Point defects in crystals that contain palladium and their calculated density of states near the Fermi level and maximum atomic spin moment

Below are calculated values of the density of states near the Fermi level and maximum atomic spin moment for 11 point defects in crystals that contain palladium, obtained with PBEsol in VASP 6.6.1.

| crystal | crystal structure | defect | DOS within 0.4 eV of the Fermi level (states/eV per atom) | max. spin moment of an atom (μB) |
|---|---|---|---|---|
| Li2MgMnPd4 | R-3m | 6.25% In | 0.33 | 3.8 |
| MnPd | CsCl type | Li-doped, cell of 32 atoms | 0.65 | 3.8 |
| AlFeCu3Pd3 | P-4m2 | 16.7% Ga | 0.63 | 3.1 |
| CoNiPd2 | Pmm2 | 25% Fe | 1.14 | 3.0 |
| FeCoNiPd | Pmmm | 12.5% Cu | 0.81 | 2.9 |
| Fe3Co2Pd | P4/mmm | 8.33% Pt | 0.87 | 2.8 |
| Fe6PdPt | P4/mmm | 8.33% Ru | 1.19 | 2.7 |
| NiPd | R-3m | 25% Co | 1.40 | 2.0 |
| Ni5Pd3 | Pm | 8.33% Co | 1.60 | 2.0 |
| PdPt4 | C2/m | 12.5% Ni, +0.5% biaxial strain in the (001) plane | 1.49 | 0.7 |
| Ni5Pd | C2/m | Ag-doped, cell of 36 atoms | 1.49 | 0.7 |

Of all the crystals listed, Ni5Pd3 with 8.33% Co has the highest density of states near the Fermi level (1.60 states/eV per atom) and Li2MgMnPd4 with 6.25% In the lowest (0.33 states/eV per atom). The maximum atomic spin moment tends to run against the density of states near the Fermi level, being smaller for most crystals whose density of states near the Fermi level is higher. A counterexample is Ni5Pd3 with 8.33% Co, whose density of states near the Fermi level (1.60 states/eV per atom) is higher than that of PdPt4 with 12.5% Ni (1.49 states/eV per atom) but whose maximum atomic spin moment (2.0 μB) is larger than the value for PdPt4 with 12.5% Ni (0.7 μB). Averaged over the 5 crystals that contain nickel, the density of states near the Fermi level is 1.29 states/eV per atom, whereas the remaining crystals average 0.86 states/eV per atom.